**Band gap and formation energy of crystals of space group P1 that contain tellurium**

The following 9 crystals of space group P1 that contain tellurium are listed with their band gap and formation energy, as calculated in VASP 6.6.1 with r2SCAN. The mean atomic mass is not a calculated result. It follows from the formula.

```
crystal        band gap (eV)  formation energy (eV/atom)  mean atomic mass (u)
Al3GaTe2Se2S2          2.204                       -0.88                  62.8
GeSn2TeSe3             0.000                       -0.25                  96.4
Al2TeSe2               2.516                       -0.84                  67.9
Cs4Te3Se3              1.001                       -0.99                 115.1
ZnCu2GeTeSe3           0.273                       -0.38                  78.7
Al2CuAgTe4             0.383                       -0.38                  92.0
AlCd2AgTe4             0.611                       -0.46                 108.8
Li2AlGaTe2Se2          2.536                       -0.98                  65.5
CdCu2SnTe4             0.000                       -0.22                 108.6
```

Formation energy and band gap tend to move in opposite directions: where formation energy is higher, band gap is mostly smaller. Al2TeSe2 and Cs4Te3Se3 depart from this. The formation energy of Al2TeSe2 is higher (-0.84 eV/atom against -0.99 eV/atom), but its band gap is larger (2.516 eV against 1.001 eV). Mean band gap: 1.650 eV for the 5 crystals that contain aluminium, 0.319 eV for the rest.